Below are 6 point defects in crystals that contain silicon with their defect formation energy and outward shift of the neighbours. All values were calculated with PBE using ABINIT.

| crystal | crystal structure | defect | defect formation energy (eV) | mean outward shift of neighbours (Å) |
|---|---|---|---|---|
| ZnSiH6 | Imma | Si vacancy, cell of 31 atoms | -0.199 | -0.24 |
| SiC | P6_3mc | Si vacancy (site 3 of 3), cell of 47 atoms | 6.831 | 0.26 |
| SiC2 | P3m1 | Si-on-C antisite (site 3 of 4), −1.2% biaxial strain in the (0001) plane, cell of 24 atoms | 6.507 | 0.34 |
| Si3N4 | I-43d | Si vacancy, cell of 27 atoms | 7.811 | 0.14 |
| Ta2Si | antifluorite | Ta vacancy, cell of 23 atoms | 0.968 | -0.04 |
| ZrTaSi2 | R-3m | Si vacancy, cell of 27 atoms | 1.544 | 0.04 |

Crystals with a higher defect formation energy tend to have a larger outward shift of the neighbours as well. Compare the Si vacancy in Si3N4 with the Si-on-C antisite in SiC2. Although the defect formation energy of the Si vacancy in Si3N4 is higher (7.811 eV against 6.507 eV), its outward shift of the neighbours is smaller, at 0.14 Å against 0.34 Å. The defects are neutral, and their energies are for atoms exchanged with the pure elements.